## Calculated density of states near the Fermi level and surface energy of films that contain nickel

I calculated the density of states near the Fermi level and surface energy of 17 films that contain nickel with r2SCAN+rVV10, using the unnamed code, and collected the results in the table below.

```
crystal           crystal structure    film  DOS within 0.2 eV of the Fermi level (states/eV per atom)  surface energy (J/m²)
NiIrSn4(101)                 P4/mmm  10.9 Å                                                      0.283                    0.9
NiSb2(010)                     Pnnm  15.7 Å                                                      0.441                    1.1
La2Ni2Sn(100)                P4/mbm  11.2 Å                                                      0.596                    1.3
LiNiSO(11-20)                  P3m1   7.5 Å                                                      0.457                    1.3
Ga4Ni3(001)                    C2/m  13.7 Å                                                      0.465                    1.5
NiPdSiGe(001)                P2_1/m   6.0 Å                                                      0.460                    1.6
GaNiPdAs(010)                Pmn2_1  16.9 Å                                                      0.425                    1.6
MgGa3Ni4(10-10)                R-3m   5.9 Å                                                      0.586                    1.9
Al3Ni2(11-20)                 P-3m1   4.0 Å                                                      0.673                    2.0
Co2NiSi6(11-20)               P-3m1   5.6 Å                                                      0.490                    2.1
NiGe(100)                      Pnma  10.6 Å                                                      0.413                    2.2
Al6CoNi3Ru2(010)               Cmmm   6.2 Å                                                      0.502                    2.3
NiSi(001)                      Pnma  11.0 Å                                                      0.347                    2.3
Ta2Ni3(110)                  P4/nmm   4.4 Å                                                      0.658                    2.6
Ni3Si(311)               Cu3Au type   4.2 Å                                                      0.891                    2.7
HfNi3(0001)                    R-3m  12.7 Å                                                      0.415                    2.7
BeNi(110)                 CsCl type   9.1 Å                                                      0.391                    2.8
```

I find the highest density of states near the Fermi level for Ni3Si(311) (0.891 states/eV per atom) and the lowest density of states near the Fermi level for NiIrSn4(101) (0.283 states/eV per atom). The surface energy and the density of states near the Fermi level do not follow each other in any clear way here.